## Shear modulus, Poisson's ratio and bulk modulus for a set of crystals of space group Pmmm

This table contains 9 crystals of space group Pmmm together with their shear modulus, Poisson's ratio and bulk modulus, each calculated with PBEsol as implemented in VASP 6.6.1.

```
crystal      shear modulus (GPa)  Poisson's ratio  bulk modulus (GPa)
YZrB4                        201           0.1352                 208
ZrTiSi2                       51           0.3304                 133
ZrTa3C4                      222           0.2154                 317
Sc2AlInN4                    145           0.2184                 209
FeNiPt2                      105           0.3095                 240
TiSi3O8                      169           0.2390                 268
YScIn2N4                     113           0.2328                 174
Mg3PtTe2Se2                   32           0.2850                  64
Pb4Te3Se                      28           0.2526                  47
```

The bulk modulus ranges from 47 GPa for Pb4Te3Se to 317 GPa for ZrTa3C4. For most pairs of crystals in the table, the one with the higher bulk modulus also has the higher shear modulus. An exception is FeNiPt2: its bulk modulus is higher than that of YZrB4 (240 GPa against 208 GPa), yet its shear modulus is lower (105 GPa against 201 GPa).